## Table of minimum direct gaps for crystals that contain nitrogen

For 13 crystals that contain nitrogen we computed the minimum direct gaps with PBEsol in CP2K, and the results are collected in the table. The crystal structures were relaxed beforehand with PBE, a different method from the one used for these values. The mean atomic mass is not a calculated property here. It is taken straight from the composition given by the formula.

```
crystal      structure  minimum direct gap (eV)  mean atomic mass (u)
BN         zinc blende                     8.66                  12.4
GaAlN2          Pca2_1                     2.81                  31.2
ZrSi5N8             Pm                     2.58                  24.6
ZrTiN2O             Cc                     1.78                  36.6
TiSi2N4             Cc                     1.76                  22.9
ScAlIn2N4        P-42m                     1.45                  44.7
InAlN2           I-42d                     1.24                  42.5
Y2Sc3GaN6           Cm                     0.74                  38.9
Y2Sc3AlN6           Cm                     0.64                  35.3
Y6ScGaN8          C2/m                     0.59                  47.5
Ga3InN4           P3m1                     0.49                  47.5
Y2Sc2InN5       I4/mmm                     0.23                  45.3
Ga2InN3           Immm                     0.19                  49.4
```

The mean atomic mass and the minimum direct gap broadly run against each other here. Where the mean atomic mass is higher, the minimum direct gap is mostly smaller. The tendency does not hold for ScAlIn2N4 and Y2Sc3AlN6. The mean atomic mass of ScAlIn2N4 is higher, 44.7 u compared with 35.3 u, but its minimum direct gap, 1.45 eV, is larger than that of Y2Sc3AlN6, 0.64 eV. A further exception is GaAlN2 compared with TiSi2N4: GaAlN2 has the higher mean atomic mass (31.2 u against 22.9 u), yet its minimum direct gap is larger (2.81 eV against 1.76 eV). In the minimum direct gap column the two ends are BN and Ga2InN3: BN has the largest minimum direct gap with 8.66 eV, and Ga2InN3 the smallest minimum direct gap with 0.19 eV.

A word of caution: whether each of these crystals can be made is not something these calculations show. Some exist only on paper.